## Sheets that contain niobium: mean nearest-neighbour distance, work function and density of states near the Fermi level

The 7 sheets that contain niobium in the table below were treated with PBE in GPAW 26.7.0, and their calculated mean nearest-neighbour distance, work function and density of states near the Fermi level are listed.

| crystal | mean nearest-neighbour distance (Å) | work function (eV) | DOS within 0.2 eV of the Fermi level (states/eV per atom) |
|---|---|---|---|
| TaNb2Te6 | 2.79 | 4.654 | 0.67 |
| Nb3Se4 | 2.63 | 5.175 | 0.66 |
| TaNb2Se6 | 2.59 | 4.961 | 0.64 |
| TaNb2S6 | 2.46 | 5.393 | 0.50 |
| ZrNbWS6 | 2.47 | 5.995 | 0.47 |
| NbCrSe4 | 2.53 | 5.168 | 0.41 |
| Nb2ReMoS8 | 2.41 | 5.840 | 0.31 |

Of the crystals considered, TaNb2Te6 has the highest density of states near the Fermi level, at 0.67 states/eV per atom, whereas Nb2ReMoS8, at 0.31 states/eV per atom, has the lowest. In general, the mean nearest-neighbour distance tends to be larger where the density of states near the Fermi level is higher. The comparison of TaNb2S6 with NbCrSe4 runs counter to this trend. Although TaNb2S6 has the higher density of states near the Fermi level of the two (0.50 states/eV per atom against 0.41 states/eV per atom), its mean nearest-neighbour distance is smaller (2.46 Å against 2.53 Å). Averaged over the 3 crystals that contain sulfur, the density of states near the Fermi level is 0.43 states/eV per atom. For the other crystals the mean is 0.59 states/eV per atom.